Crystals of space group P4mm and their Fermi velocity and density of states near the Fermi level

The table below covers 7 crystals of space group P4mm. The Fermi velocity and density of states near the Fermi level in it were calculated with LDA, using Quantum ESPRESSO 7.5. The structures weren't relaxed again. They had been relaxed with rev-vdW-DF2 before. Keep in mind that the mean atomic mass comes from the formula, not from the calculations.

```
crystal  mean atomic mass (u)  mean Fermi velocity (×10⁵ m/s)  DOS within 0.2 eV of the Fermi level (states/eV per atom)
CdSnSe2                 97.27                           4.192                                                       0.25
HgSnS2                  95.86                           8.578                                                       0.20
Fe2AsCl                 55.52                           2.985                                                       0.49
Fe2SeS                  55.68                           2.758                                                       0.64
TlAuO2                 108.34                           3.640                                                       0.71
InAuO2                  85.95                           2.233                                                       0.61
ZnSnS2                  62.05                           4.326                                                       0.20
```

For the density of states near the Fermi level, the 3 crystals that contain tin give a mean of 0.22 states/eV per atom, and all the others a mean of 0.61 states/eV per atom. There's a tendency here in the other direction. Where the Fermi velocity is higher, the density of states near the Fermi level is usually lower. Not every crystal fits, though. TlAuO2 has a Fermi velocity of 3.640 ×10⁵ m/s against 2.233 ×10⁵ m/s for InAuO2, but its density of states near the Fermi level, at 0.71 states/eV per atom, is higher than the 0.61 states/eV per atom of InAuO2.